Volume per atom, net spin moment per atom and density of crystals of space group P4/nmm: calculated values

Please find below the volume per atom, net spin moment per atom and density of 8 crystals of space group P4/nmm, which I calculated with PBEsol in VASP. Unlike the other columns, the mean atomic mass is taken from the formula rather than from the calculations.

| crystal | mean atomic mass (u) | volume per atom (Å³) | net moment per atom (μB) | density (g/cm³) |
|---|---|---|---|---|
| Sr2FeClO3 | 44.9 | 15.4 | 0.62 | 4.859 |
| PrClO | 64.1 | 17.8 | 0.67 | 5.987 |
| NdClO | 65.2 | 17.5 | 1.00 | 6.195 |
| FeRu | 78.5 | 12.1 | 1.05 | 10.755 |
| NdBrO | 80.0 | 19.5 | 1.00 | 6.804 |
| PrAl2Ag2 | 82.1 | 20.1 | 0.48 | 6.775 |
| NdIO | 95.7 | 24.3 | 1.00 | 6.532 |
| KMnBi | 101.0 | 29.4 | 0.00 | 5.697 |

The net spin moment per atom ranges from 0.00 μB for KMnBi to 1.05 μB for FeRu. Crystals with a larger net spin moment per atom tend, on the whole, to have a higher density as well. This does not hold for PrClO and PrAl2Ag2. The net spin moment per atom of PrClO is larger, at 0.67 μB against 0.48 μB, but its density is lower, at 5.987 g/cm³ against 6.775 g/cm³.